## Calculated band gaps for crystals of space group Fm-3m that contain oxygen

The band gaps shown here for 9 crystals of space group Fm-3m that contain oxygen were obtained by calculation, with HSEsol as the method and VASP 6.6.1 as the program. Before these calculations, the structures had been relaxed with a different method, PBE. The mean atomic mass is not a calculated result. It follows directly from the formula.

| crystal | band gap (eV) | mean atomic mass (u) |
|---|---|---|
| Ba2LaNbO6 | 4.39 | 60 |
| V2CdO6 | 0.89 | 34 |
| TiSnPb2O6 | 4.10 | 68 |
| ScPb2SbO6 | 4.06 | 68 |
| Ba2ZrSnO6 | 5.29 | 58 |
| Mg2HfTiO6 | 2.45 | 37 |
| Sr2ZrTiO6 | 3.81 | 41 |
| ZrTiGe2O6 | 2.69 | 38 |
| Sr2TiSnO6 | 4.68 | 44 |

Of all the crystals listed, Ba2ZrSnO6 has the largest band gap (5.29 eV) and V2CdO6 the smallest (0.89 eV). The band gap and the mean atomic mass tend to move together. A larger band gap usually comes with a higher mean atomic mass, but not in every case. Sr2TiSnO6 does not fit this tendency: its band gap is larger than that of ScPb2SbO6 (4.68 eV against 4.06 eV), yet its mean atomic mass is lower (44 u against 68 u). Among the crystals, 3 contain tin. Their mean band gap is 4.69 eV, whereas that of the others is 3.05 eV.